This table holds calculated values, not measured ones: the volume per atom and elastic constant C12 of 7 crystals that contain oxygen, obtained with PBEsol in CP2K 2026.2.

| crystal | volume per atom (Å³) | C12 (GPa) |
|---|---|---|
| Sr3SnO (Pm-3m) | 27.221 | 23.88 |
| LaLuO3 (P-6m2) | 19.790 | 93.78 |
| Al3InO6 (R-3) | 10.648 | 96.69 |
| BaTaO3 (cubic perovskite) | 13.438 | 103.10 |
| HfSO (P2_13) | 14.844 | 113.39 |
| PbTiO3 (cubic perovskite) | 12.243 | 126.84 |
| IrO2 (Pa-3) | 9.576 | 240.75 |

As a tendency, the volume per atom falls as the elastic constant C12 rises in this table. The tendency does not hold for HfSO and Al3InO6. The elastic constant C12 of HfSO is 113.39 GPa and that of Al3InO6 is 96.69 GPa, but the volume per atom of HfSO, 14.844 Å³, is larger than the 10.648 Å³ of Al3InO6. The volume per atom ranges from 9.576 Å³ for IrO2 to 27.221 Å³ for Sr3SnO.